# Calculated interlayer binding energy, band gap and layer spacing for sheets that contain indium

Calculated with PBE+D3(BJ) in GPAW 26.7.0: interlayer binding energy, band gap and layer spacing of 12 sheets that contain indium.

| crystal | form | binding energy of the two layers (J/m²) | band gap (eV) | layer spacing (Å) |
|---|---|---|---|---|
| AlInCdS4 | parallel, S over S | 0.1721 | 0.89 | 13.2255 |
| In2Te3 | turned 180°, Te over Te | 0.2205 | 0.00 | 10.9021 |
| ScInTe2S | parallel, S over Te | 0.2452 | 0.00 | 10.1988 |
| GaInTe2 | turned 180°, Te over Te | 0.1832 | 1.13 | 9.3925 |
| YInCl2 | turned 180°, Cl over In | 0.2533 | 0.00 | 9.0285 |
| In2SeS | turned 180°, S over Se | 0.1852 | 1.32 | 8.9435 |
| InTe | turned 180°, Te over a hollow | 0.3128 | 0.94 | 8.5938 |
| GaInTeSe | turned 180°, Se over a hollow | 0.3087 | 1.00 | 8.2280 |
| GaInSe2 | turned 180°, Se over a hollow | 0.2997 | 1.03 | 8.1184 |
| InBiPBr | turned 180°, Bi over In | 0.4555 | 0.00 | 7.9880 |
| AlInO3 | parallel, O over O | 0.2487 | 0.00 | 7.9386 |
| InPN2 | turned 180°, N over a hollow | 0.3590 | 0.00 | 7.2195 |

Of all entries, AlInCdS4 shows the largest layer spacing (13.2255 Å) and InPN2 the smallest (7.2195 Å). Layer spacing and interlayer binding energy tend to move in opposite directions. A larger layer spacing usually comes with a lower interlayer binding energy. The tendency does not always hold. For InTe, the layer spacing is larger than for AlInO3 (8.5938 Å against 7.9386 Å), and still its interlayer binding energy is higher (0.3128 J/m² against 0.2487 J/m²). Likewise, In2Te3 does not follow the rule when set against GaInTe2. Its layer spacing is larger (10.9021 Å against 9.3925 Å), but its interlayer binding energy is higher (0.2205 J/m² against 0.1832 J/m²). InBiPBr and AlInO3 have nearly the same layer spacing, 7.9880 Å and 7.9386 Å. Their interlayer binding energy differs clearly: 0.4555 J/m² against 0.2487 J/m².